The table lists the volume per atom and formation energy of 17 crystals of space group Pm, calculated with PBE+D3(BJ) in VASP. The mean atomic mass in the table is not a result of the calculations but follows directly from the chemical formula.

<table>
<tr><th>crystal</th><th>volume per atom (Å³)</th><th>formation energy (eV/atom)</th><th>mean atomic mass (u)</th></tr>
<tr><td>MgZn2Sn3O6</td><td>15.65</td><td>-1.4057</td><td>50.60</td></tr>
<tr><td>GaSb3Te4Se2</td><td>28.32</td><td>-0.1758</td><td>110.33</td></tr>
<tr><td>HfW3Te3Se5</td><td>22.28</td><td>-0.4781</td><td>125.64</td></tr>
<tr><td>HfSnTe3S</td><td>29.19</td><td>-0.6082</td><td>118.68</td></tr>
<tr><td>Ta3ReTe4S4</td><td>21.58</td><td>-0.6838</td><td>113.97</td></tr>
<tr><td>Ti3WSe5S3</td><td>19.70</td><td>-0.9638</td><td>68.21</td></tr>
<tr><td>W3MoSe3S5</td><td>18.29</td><td>-0.8189</td><td>87.06</td></tr>
<tr><td>GaInTe2</td><td>32.38</td><td>-0.2755</td><td>109.94</td></tr>
<tr><td>WMoTe3Se</td><td>23.34</td><td>-0.2220</td><td>123.59</td></tr>
<tr><td>Bi4Sb4Te3Se3S6</td><td>27.22</td><td>-0.2808</td><td>106.75</td></tr>
<tr><td>Re2WMoTe8</td><td>24.43</td><td>-0.0737</td><td>139.42</td></tr>
<tr><td>Mo2Sn2TeSe7</td><td>24.45</td><td>-0.3333</td><td>92.48</td></tr>
<tr><td>BiSbTe2Se</td><td>30.65</td><td>-0.2161</td><td>132.98</td></tr>
<tr><td>Re3MoSe4S4</td><td>18.38</td><td>-0.4453</td><td>91.56</td></tr>
<tr><td>TaW3Te2Se6</td><td>21.30</td><td>-0.4805</td><td>121.79</td></tr>
<tr><td>TiTeSe</td><td>23.52</td><td>-0.8929</td><td>84.81</td></tr>
<tr><td>Bi4Sb4Te6Se5S</td><td>29.53</td><td>-0.2746</td><td>125.77</td></tr>
</table>

Of the crystals in the table, Re2WMoTe8 has the highest formation energy at -0.0737 eV/atom, and MgZn2Sn3O6 has the lowest, at -1.4057 eV/atom. There is a tendency for a higher mean atomic mass to go with a higher formation energy. One counterexample is HfW3Te3Se5, whose mean atomic mass of 125.64 u is higher than that of GaSb3Te4Se2 (110.33 u), although its formation energy, -0.4781 eV/atom, is lower than the -0.1758 eV/atom of GaSb3Te4Se2. On average, the formation energy is -0.3843 eV/atom for the 13 crystals that contain tellurium and -0.9084 eV/atom for the rest.